### A look at volume per atom, minimum optical phonon frequency and maximum zone-centre phonon frequency without LO shift in crystals of space group P4/mmm

Here are 18 crystals of space group P4/mmm, each with its volume per atom, minimum optical phonon frequency and maximum zone-centre phonon frequency without LO shift. The numbers come from calculations with MACE-MPA-0, run in MACE 0.3.16.

```
crystal      volume per atom (Å³)  min. optical phonon at Γ (cm⁻¹)  max. phonon at Γ, no LO shift (cm⁻¹)
TiMoC2                     10.285                            178.8                                   511
Al2CuIr                    13.382                             97.9                                   358
Al6Ni5Rh                   12.275                             72.6                                   359
Ta3AlRu2                   16.398                             66.6                                   225
AgPd2Sn                    17.502                             60.3                                   172
Cd2SeS                     22.298                             31.3                                   188
PtRuW6                     15.639                             31.3                                   120
Cs2SnPbI6                  51.188                            -33.2                                   124
Ba4Hf5PbO15                14.773                            -73.2                                   740
La2TiNiO6                  12.170                            -90.8                                   668
Y2MgGeO6                   11.138                           -124.6                                   805
SrMgS2                     23.458                           -137.6                                   278
EuHfSO2                    17.311                           -152.3                                   486
Sr3Ti2PbO9                 13.442                           -216.5                                   781
ZrTiCd2O6                  13.148                           -224.5                                   770
La2GePbO6                  14.892                           -275.1                                   624
SrTiGa2O6                  11.216                           -316.2                                   767
Ba2TaAsO6                  14.645                           -406.9                                   650
```

- There is a clear tendency here. The volume per atom is usually smaller when the maximum zone-centre phonon frequency without LO shift is higher.
- Sr3Ti2PbO9 and TiMoC2 go against this tendency. Sr3Ti2PbO9 has the higher maximum zone-centre phonon frequency without LO shift, 781 cm⁻¹ against 511 cm⁻¹. Yet its volume per atom is larger, 13.442 Å³ against 10.285 Å³.
- Cs2SnPbI6 has the largest volume per atom in the table. The smallest belongs to TiMoC2.
- On average, the volume per atom is 23.574 Å³ for the 4 crystals that contain lead. For the rest, it is 15.062 Å³.

Some frequencies in the table carry a minus sign. This is the usual way to write an imaginary frequency, and it shows that the structure is not stable as given.